### Computed in-plane Young's modulus, ionisation energy, effective electron mass and mean nearest-neighbour distance for a set of sheets that contain tellurium

Calculated values of in-plane Young's modulus, ionisation energy, effective electron mass and mean nearest-neighbour distance are given for 6 sheets that contain tellurium. All calculations were carried out in CP2K 2026.2 at the LDA level.

| crystal | in-plane Young's modulus (N/m) | ionisation energy (eV) | electron mass (mₑ) | mean nearest-neighbour distance (Å) |
|---|---|---|---|---|
| SnTe | 55 | 4.29 | 0.07 | 2.858 |
| SnSb2Te4 | 85 | 5.09 | 0.10 | 3.022 |
| Sb2Te2Se | 64 | 5.15 | 0.10 | 2.929 |
| MoTeSe | 106 | 5.17 | 0.64 | 2.582 |
| InBiTe2Se | 41 | 5.42 | 0.24 | 2.869 |
| InTe | 46 | 5.62 | 0.13 | 2.780 |

The ionisation energies roughly follow the effective electron masses, with the higher ionisation energies found mostly among the crystals of larger effective electron mass. A counterexample is MoTeSe, whose effective electron mass (0.64 mₑ) is larger than that of InTe (0.13 mₑ) but whose ionisation energy (5.17 eV) is lower than the value for InTe (5.62 eV). The 3 crystals that contain selenium have a mean effective electron mass of 0.33 mₑ, against 0.10 mₑ for the rest.